# Band gap and mean nearest-neighbour distance for a set of crystals that contain tellurium

Calculations with PBE in VASP 6.6.1 were carried out for 14 crystals that contain tellurium, and the resulting band gap and mean nearest-neighbour distance are collected in the table. The column with the mean atomic mass is derived from the formula, not from the calculated results.

| crystal | structure | band gap (eV) | mean atomic mass (u) | mean nearest-neighbour distance (Å) |
|---|---|---|---|---|
| Pb4TeSe2S | R3m | 0.54 | 143.3 | 3.10 |
| Hg8Te3Se3S2 | Pm | 0.00 | 143.0 | 2.70 |
| Mg2Hg3Te4Se | R3m | 0.00 | 124.0 | 2.78 |
| AuTe2Cl | Cmcm | 0.00 | 121.9 | 2.85 |
| PdSbTe | P2_13 | 0.00 | 118.6 | 2.74 |
| Cd5HgTe3S3 | P3m1 | 0.00 | 103.5 | 2.65 |
| MgZnCd2Te4 | Aem2 | 1.07 | 103.1 | 2.76 |
| GeSnSb2Te2Se3 | Cm | 0.00 | 103.0 | 2.73 |
| CsAlTeSe | Fmmm | 2.15 | 91.6 | 2.77 |
| CrNiTe2 | Imm2 | 0.00 | 91.5 | 2.70 |
| Zn4Te3Se | P-43m | 0.93 | 90.4 | 2.58 |
| Zn5Te3Se2 | I-4m2 | 0.89 | 86.8 | 2.58 |
| Co2TeC | Pmn2_1 | 0.00 | 64.4 | 2.07 |
| SrCoTeO2 | P4/mmm | 0.00 | 61.2 | 2.37 |

The smallest mean nearest-neighbour distance is obtained for Co2TeC (2.07 Å) and the largest mean nearest-neighbour distance for Pb4TeSe2S (3.10 Å). Where a crystal has a larger mean nearest-neighbour distance than another, its mean atomic mass is in most cases higher as well. An exception is found for CsAlTeSe and Hg8Te3Se3S2: CsAlTeSe has the larger mean nearest-neighbour distance of the two (2.77 Å against 2.70 Å), yet its mean atomic mass is lower (91.6 u against 143.0 u). Similar mean nearest-neighbour distance does not mean similar mean atomic mass here: Hg8Te3Se3S2 and GeSnSb2Te2Se3 are at 2.70 Å and 2.73 Å in mean nearest-neighbour distance, but at 143.0 u and 103.0 u in mean atomic mass. The band gaps given here were calculated with PBE, which typically yields values below the measured ones.